The table lists the outward shift of the neighbours, maximum shift of a host atom and defect formation energy of 8 silicon vacancies, calculated with PET-MAD-S 1.6 in UPET.

\begin{tabular}{lrrrrr}
\hline
crystal & crystal structure & defect & mean outward shift of neighbours (Å) & max. shift of a host atom (Å) & defect formation energy (eV) \\
\hline
Si & P6\_3/mmc & Si vacancy, cell of 35 atoms & -0.125 & 0.139 & 4.13 \\
SiGe2 & P3m1 & Si vacancy (site 4 of 4), cell of 35 atoms & -0.535 & 1.918 & 2.71 \\
Si3Ge4Sn & I2\_12\_12\_1 & Si vacancy (site 1 of 3), cell of 31 atoms & -0.252 & 0.343 & 2.64 \\
Pd2Si & P-62m & Si vacancy (site 2 of 2), cell of 26 atoms & -0.027 & 0.117 & 2.24 \\
Si9GeSn2 & P31m & Si vacancy (next to 1 Ge, 1 Si and 2 Sn), cell of 35 atoms & -0.299 & 0.447 & 2.18 \\
Si7GeSn2 & Imm2 & Si vacancy (site 3 of 7), cell of 29 atoms & -0.355 & 0.442 & 1.66 \\
ZrHfTi2Si8 & Amm2 & Si vacancy (site 6 of 6), cell of 35 atoms & -0.007 & 0.104 & 1.58 \\
Ti4Si3Ge & Fmmm & Si vacancy (next to 2 Ge, 2 Si and 8 Ti), cell of 31 atoms & -0.015 & 0.116 & 1.48 \\
\hline
\end{tabular}

When the crystals were compared pairwise, the one with the larger outward shift of the neighbours usually had the smaller maximum shift of a host atom. The trend was broken by the Si vacancy in Si9GeSn2 and the Si vacancy in Si7GeSn2: although the outward shift of the neighbours was larger for the Si vacancy in Si9GeSn2 (-0.299 Å) than for the Si vacancy in Si7GeSn2 (-0.355 Å), the maximum shift of a host atom of the Si vacancy in Si9GeSn2 was larger, at 0.447 Å against 0.442 Å. The maximum shift of a host atom ranged from 0.104 Å for the Si vacancy in ZrHfTi2Si8 to 1.918 Å for the Si vacancy in SiGe2. A mean maximum shift of a host atom of 0.653 Å was found for the 5 crystals that contain germanium, against 0.120 Å for the others.